**Computed band gap and mean nearest-neighbour distance of selected crystals that contain sulfur**

The table below lists the band gap and mean nearest-neighbour distance of 9 crystals that contain sulfur, as calculated with LDA in VASP.

```
crystal,structure,band gap (eV),mean nearest-neighbour distance (Å)
CsTiSeS,Pmm2,0.00,2.57
SnPb3S4,Pm-3m,0.00,2.91
ReMoSeS3,P3m1,0.00,2.40
Bi2Sb2Te5S,P1,0.20,2.93
Sn4TeSeS2,Pm,0.22,2.68
ZrHfS4,P-3m1,0.50,2.52
Mg3BeHg3S7,R3m,0.54,2.37
InS,C2/m,0.57,2.52
BaS,NiAs type,2.11,3.14
```

Of the crystals listed, 3 contain selenium. Their band gap averages 0.07 eV, while the remaining crystals average 0.65 eV. Within this table, the mean nearest-neighbour distance and the band gap show no clear relation to each other.

Band gaps calculated with LDA are usually smaller than measured ones. Such calculations leave open whether all of these crystals are accessible in practice. Some of them exist only as theoretical structures.